The table lists the band gap, effective electron mass and mean nearest-neighbour distance of 8 crystals of four elements. All values were calculated with PBEsol in CP2K 2026.2.

```json
[
  {"crystal": "Ba2CuAgO3 (Cm)", "band gap (eV)": 1.5, "electron mass (mₑ)": 0.692, "mean nearest-neighbour distance (Å)": 2.068},
  {"crystal": "LaLu3Y2O9 (Cm)", "band gap (eV)": 3.6, "electron mass (mₑ)": 0.952, "mean nearest-neighbour distance (Å)": 2.217},
  {"crystal": "BaZn4Pb7S12 (Pm)", "band gap (eV)": 1.3, "electron mass (mₑ)": 0.306, "mean nearest-neighbour distance (Å)": 2.545},
  {"crystal": "Li2MnSnS4 (Pc)", "band gap (eV)": 1.0, "electron mass (mₑ)": 0.901, "mean nearest-neighbour distance (Å)": 2.398},
  {"crystal": "BaSr2Ti3O9 (P3m1)", "band gap (eV)": 2.0, "electron mass (mₑ)": 0.682, "mean nearest-neighbour distance (Å)": 2.069},
  {"crystal": "Y2TaNbO8 (C2)", "band gap (eV)": 3.6, "electron mass (mₑ)": 3.000, "mean nearest-neighbour distance (Å)": 1.958},
  {"crystal": "Na2NbBiO6 (R-3)", "band gap (eV)": 0.9, "electron mass (mₑ)": 0.576, "mean nearest-neighbour distance (Å)": 2.069},
  {"crystal": "CsCdBr2Cl (P4/mmm)", "band gap (eV)": 0.8, "electron mass (mₑ)": 0.166, "mean nearest-neighbour distance (Å)": 2.919}
]
```

The band gap and the effective electron mass tend to rise together. There may be exceptions. An exception is BaSr2Ti3O9. Its band gap of 2.0 eV is larger than the 1.0 eV of Li2MnSnS4. Its effective electron mass of 0.682 mₑ is smaller than the 0.901 mₑ of Li2MnSnS4. No crystal in the table has an effective electron mass above that of Y2TaNbO8, which is 3.000 mₑ. No crystal has one below that of CsCdBr2Cl, which is 0.166 mₑ.